### Crystals of space group I4/mcm, calculated mean nearest-neighbour distance and density

Values of mean nearest-neighbour distance and density for 13 crystals of space group I4/mcm are given below. They were calculated with VASP at the PBE level. The mean atomic mass needs no calculation. It is fixed by the formula.

| crystal | mean nearest-neighbour distance (Å) | density (g/cm³) | mean atomic mass (u) |
|---|---|---|---|
| KO3 | 1.755 | 2.070 | 21.77 |
| RbO3 | 1.792 | 2.772 | 33.37 |
| KCuH3 | 1.849 | 2.880 | 21.13 |
| Ca5Ge3H | 2.577 | 3.185 | 46.59 |
| Zr2Si | 2.770 | 5.994 | 70.18 |
| BaZrO3 | 2.288 | 6.042 | 55.31 |
| Cr5B3 | 2.087 | 6.618 | 36.55 |
| Fe5SiB2 | 2.101 | 6.994 | 41.12 |
| TiSb2 | 2.903 | 7.377 | 97.13 |
| CdPbSe2 | 2.867 | 7.647 | 119.39 |
| TlTe | 3.286 | 8.055 | 165.99 |
| FeSn2 | 2.753 | 8.487 | 97.75 |
| Hf2Ge | 2.776 | 12.241 | 143.20 |

Where the mean atomic mass is higher, the mean nearest-neighbour distance is mostly larger too. The tendency does not hold for Hf2Ge and TiSb2. Here Hf2Ge has the higher mean atomic mass, 143.20 u against 97.13 u, but a smaller mean nearest-neighbour distance, 2.776 Å against 2.903 Å. The mean nearest-neighbour distance ranges from 1.755 Å for KO3 to 3.286 Å for TlTe.